## Computed volume per atom, lattice parameter c, minimum optical phonon frequency and Young's modulus of crystals of space group C2

The following volume per atom, lattice parameter c, minimum optical phonon frequency and Young's modulus of 6 crystals of space group C2 were calculated with LAMMPS at the Stillinger-Weber level.

```
crystal       volume per atom (Å³)  c (Å)  min. optical phonon at Γ (cm⁻¹)  Young's modulus (GPa)
Zn4Hg2Te4SeS                 27.58  6.000                             50.7                  55.82
Hg6TeSe3S2                   27.92  8.580                             52.6                  52.04
Hg6TeS5                      26.38  8.421                             56.6                  58.97
Zn6Te5Se                     27.36  8.524                             70.5                  62.71
Cd6TeS5                      26.21  8.404                             91.0                  89.96
Zn5Te2S3                     23.35  9.028                            105.0                  92.05
```

Zn5Te2S3 has the highest minimum optical phonon frequency in the table (105.0 cm⁻¹), and Zn4Hg2Te4SeS has the lowest minimum optical phonon frequency (50.7 cm⁻¹). A higher minimum optical phonon frequency generally goes with a higher Young's modulus across these crystals. Hg6TeSe3S2 and Zn4Hg2Te4SeS go against this tendency: Hg6TeSe3S2 has the higher minimum optical phonon frequency (52.6 cm⁻¹ against 50.7 cm⁻¹), yet its Young's modulus is lower (52.04 GPa against 55.82 GPa).